The table that follows gathers 8 crystals of space group R-3m together with their elastic constant C11, Young's modulus, formation energy and elastic constant C13. The values are not measured but calculated, with SevenNet-0 as implemented in SevenNet.

```
crystal     C11 (GPa)  Young's modulus (GPa)  formation energy (eV/atom)  C13 (GPa)
Ta4NbC5         471.3                    340                      -0.620      249.4
Zr4C3O          377.5                    270                      -1.349      157.6
Co3Cu           349.1                    119                       0.066      103.7
InFe2Co4Ge      261.0                    121                      -0.107      172.7
Co3Sn2Te2       167.6                    105                      -0.116       96.4
Al4Cd            97.9                     35                       0.051       45.4
CaSnS2           84.9                     64                      -1.212       38.6
Sn2SeS           75.5                     51                      -0.424       44.1
```

On the whole, crystals with a higher elastic constant C11 also have a higher elastic constant C13, although the rule is not without exceptions. I note an exception in Zr4C3O and InFe2Co4Ge. Although Zr4C3O has a higher elastic constant C11 (377.5 GPa) than InFe2Co4Ge (261.0 GPa), its elastic constant C13 of 157.6 GPa is lower than the 172.7 GPa found for InFe2Co4Ge.